Computed formation energy and volume per atom for a set of crystals that contain oxygen

Calculated values of formation energy and volume per atom are given for 12 crystals that contain oxygen. All calculations were carried out in VASP at the LDA level.

```
crystal              formation energy (eV/atom)  volume per atom (Å³)
ThO2 (fluorite)                         -4.3423                  14.1
LuScTa2O8 (I-4m2)                       -3.3730                  13.1
ScGaO3 (R32)                            -3.0472                  10.4
Ba2Si2SnO8 (P4bm)                       -2.9765                  14.6
Mg2TiSn3O10 (Cm)                        -2.5333                  12.4
HfTiNi2O6 (R3)                          -2.5047                   9.9
LaH3O3 (P6_3/m)                         -2.2526                   9.4
LaAgSeO (P3m1)                          -1.7767                  22.3
InHO2 (Pnnm)                            -1.7630                   9.6
GeSnO3 (Amm2)                           -1.5798                  13.0
Sc3CuO (Pm-3m)                          -1.4737                  15.2
Cr2Cu6BrClO8 (P4mm)                     -1.1857                  11.7
```

The volumes per atom range from 9.4 Å³ for LaH3O3 to 22.3 Å³ for LaAgSeO. Within this set, the formation energy cannot be inferred from the volume per atom in any clear way. LuScTa2O8 and GeSnO3 have nearly the same volume per atom (13.1 Å³ and 13.0 Å³) but clearly different formation energies (-3.3730 eV/atom and -1.5798 eV/atom).

No statement on the synthesis of these crystals is implied by the calculations, and a number of them are hypothetical.